# Table of band gaps for crystals that contain oxygen

Calculations with MS2, carried out in GPAW 26.7.0, gave the band gaps of 9 crystals that contain oxygen shown in the table. The geometries used here were taken from earlier relaxations with PBE. The mean atomic mass column was determined from the composition alone and did not depend on the calculations.

| crystal | structure | mean atomic mass (u) | band gap (eV) |
|---|---|---|---|
| CuO | rock salt | 40 | 0.00 |
| Ca3CO | Pm-3m | 30 | 0.50 |
| MgZnO2 | P3m1 | 30 | 1.75 |
| BaTiO3 | cubic perovskite | 47 | 2.08 |
| Pb2ClOF | Cmme | 97 | 2.65 |
| GeO2 | P3_221 | 35 | 3.58 |
| HfO2 | Pa-3 | 70 | 4.04 |
| HfO2 | rutile | 70 | 4.13 |
| Si2GeCO8 | P3 | 22 | 4.49 |

The band gap ranged from 0.00 eV for CuO to 4.49 eV for Si2GeCO8. The data gave no indication that the band gap and the mean atomic mass were related.